### Crystals of three elements: minimum direct gaps

We calculate the minimum direct gaps of 8 crystals of three elements with LDA (VWN), using FLEUR, and collect the results below. These calculations use structures previously relaxed with PBE. The formula alone sets the mean atomic mass, so this column is not a calculated result.

\begin{tabular}{lrr}
\hline
crystal & mean atomic mass (u) & minimum direct gap (eV) \\
\hline
LaTaO4 (P-4m2) & 64.0 & 2.588 \\
ZrGeO4 (Cmmm) & 38.0 & 1.158 \\
YTaO4 (P-4m2) & 55.6 & 2.713 \\
ZrPtSi (half-Heusler) & 104.8 & 1.821 \\
BaTiO3 (P4mm) & 46.6 & 2.291 \\
Pb3Se2S (Immm) & 135.3 & 0.326 \\
Zr4HfO10 (I4/m) & 46.9 & 3.502 \\
Si6GeSn (R3m) & 45.0 & 0.207 \\
\hline
\end{tabular}

In this set the minimum direct gap does not follow the mean atomic mass in any clear way.